# Computed values for germanium-doped crystals that contain oxygen: distance to the site's neighbours and change in volume per atom

I calculated the distance to the site's neighbours and change in volume per atom of 12 germanium-doped crystals that contain oxygen with rigid-ion Morse, using LAMMPS 22 Jul 2025, and put the results in the table below.

| crystal | crystal structure | defect | mean distance to neighbours (Å) | change in volume (%) |
|---|---|---|---|---|
| BaSnO3 | cubic perovskite | Ge-doped, cell of 40 atoms | 1.96 | -1.87 |
| ZrO2 | rutile | Ge-doped, cell of 24 atoms | 1.96 | -3.19 |
| SnO2 | P4_2/mnm | Ge-doped, cell of 24 atoms | 1.94 | -2.78 |
| Ba2SnO4 | I4/mmm | Ge-doped, cell of 35 atoms | 1.94 | -2.28 |
| ZnSnO3 | R3c | Ge-doped, cell of 40 atoms | 1.93 | -1.77 |
| Sr4SnO6 | R-3c | Ge-doped, cell of 44 atoms | 1.92 | -1.36 |
| TiO2 | P4_2/mnm | Ge-doped, cell of 24 atoms | 1.92 | -1.32 |
| SnSiO4 | P-42_1m | Ge-doped, cell of 24 atoms | 1.91 | -2.91 |
| Si3SnO8 | Immm | Ge-doped, cell of 48 atoms | 1.89 | 0.93 |
| Mg2SiSnO6 | R3 | Ge-doped, cell of 70 atoms | 1.89 | 0.51 |
| Zn2SiO4 | I-42d | Ge-doped, cell of 28 atoms | 1.71 | 1.58 |
| SiO2 | Fddd | Ge-doped, cell of 36 atoms | 1.71 | 1.61 |

Of all the entries, Ge-doped SiO2 comes out with the largest change in volume per atom (1.61 %), while the smallest change in volume per atom belongs to Ge-doped ZrO2 (-3.19 %). In general, the distance to the site's neighbours goes down as the change in volume per atom goes up. Where the change in volume per atom is larger, the distance to the site's neighbours tends to be smaller. I'd point to Ge-doped BaSnO3 and Ge-doped SnSiO4 as one exception. The change in volume per atom is -1.87 % for Ge-doped BaSnO3 and -2.91 % for Ge-doped SnSiO4, while the distance to the site's neighbours is 1.96 Å for Ge-doped BaSnO3 and 1.91 Å for Ge-doped SnSiO4, so the distance to the site's neighbours of Ge-doped BaSnO3 is larger despite its larger change in volume per atom. I get a mean change in volume per atom of 0.34 % for the 5 crystals that contain silicon and -2.08 % for all others.